Calculated values of band gap, shear modulus, Poisson's ratio and elastic constant C12 for 7 crystals of space group P6_3/mmc follow. Method: optB88-vdW. Program: CP2K 2026.2.

```
crystal,band gap (eV),shear modulus (GPa),Poisson's ratio,C12 (GPa)
Si,0.9,65.98,0.1989,47
LiTaSe2,0.7,50.25,0.2199,42
Ge,0.0,40.83,0.2028,28
LiTaTe2,0.6,35.08,0.2413,34
Sn,0.0,20.43,0.2417,21
InSe,0.2,12.94,0.2848,20
ReTe2,0.0,12.89,0.3558,79
```

A higher shear modulus mostly goes with a larger band gap in this table. One case against the trend: for Ge the shear modulus is 40.83 GPa and the band gap is 0.0 eV, for InSe the shear modulus is 12.94 GPa and the band gap is 0.2 eV. The higher shear modulus here comes with the smaller band gap.